Single layers: work function and net spin moment per atom

Below are 7 single layers. We calculated their work function and net spin moment per atom with RPBE, using VASP 6.6.1. Structure relaxation was a separate step. It used another method, PBEsol.

```
crystal	work function (eV)	net moment per atom (μB)
CoRuCl6	5.89	0.12
VS2	5.79	0.32
VSnSe3S	5.29	0.15
Cr3S4	5.17	1.35
Cr3Se4	4.99	1.43
FePS3	4.91	0.66
Cr3Te4	4.80	1.43
```

- Take the 3 crystals that contain chromium. On average, their net spin moment per atom is 1.40 μB. The other crystals average 0.31 μB.
- As a rule, a larger work function comes with a smaller net spin moment per atom. There may be exceptions.
- Take VS2 and VSnSe3S. The work function of VS2 is larger (5.79 eV vs. 5.29 eV), but its net spin moment per atom is larger (0.32 μB vs. 0.15 μB). This goes against the trend.